### Table of volume per atom, density and formation energy for crystals with the rock-salt structure that contain arsenic

For 14 crystals with the rock-salt structure that contain arsenic, the volume per atom, density and formation energy were calculated in UPET with PET-OMat-S, and the table collects the results. The mean atomic mass followed directly from the chemical formula.

| crystal | volume per atom (Å³) | density (g/cm³) | mean atomic mass (u) | formation energy (eV/atom) |
|---|---|---|---|---|
| TaAs | 18.320 | 11.6 | 127.94 | 0.044 |
| ErAs | 24.039 | 8.4 | 121.09 | -1.507 |
| SnAs | 24.346 | 6.6 | 96.82 | -0.053 |
| InAs | 23.757 | 6.6 | 94.87 | -0.035 |
| ZrAs | 20.462 | 6.7 | 83.07 | -1.086 |
| YAs | 24.773 | 5.5 | 81.91 | -1.559 |
| GaAs | 19.549 | 6.1 | 72.32 | -0.005 |
| NiAs | 14.850 | 7.5 | 66.81 | -0.027 |
| FeAs | 15.120 | 7.2 | 65.38 | 0.240 |
| MnAs | 17.169 | 6.3 | 64.93 | -0.105 |
| TiAs | 17.510 | 5.8 | 61.39 | -0.819 |
| ScAs | 20.697 | 4.8 | 59.94 | -1.366 |
| AlAs | 18.700 | 4.5 | 50.95 | -0.190 |
| BAs | 12.208 | 5.8 | 42.87 | 0.905 |

Of all entries, the volume per atom was largest for YAs (24.773 Å³) and smallest for BAs (12.208 Å³). Where the volume per atom was larger, the formation energy was usually lower. One exception was SnAs: its volume per atom was larger than that of ZrAs (24.346 Å³ against 20.462 Å³), yet its formation energy was higher (-0.053 eV/atom against -1.086 eV/atom). InAs and TiAs likewise departed from the tendency. With 23.757 Å³, InAs had a larger volume per atom than TiAs, which had 17.510 Å³, but the formation energy of InAs (-0.035 eV/atom) was higher than that of TiAs (-0.819 eV/atom). In the series BAs 12.208 Å³, AlAs 18.700 Å³, GaAs 19.549 Å³, InAs 23.757 Å³, where one element moved down its group, the volume per atom rose at each step. ErAs and InAs had nearly the same volume per atom, 24.039 Å³ and 23.757 Å³, but clearly different formation energy: -1.507 eV/atom against -0.035 eV/atom.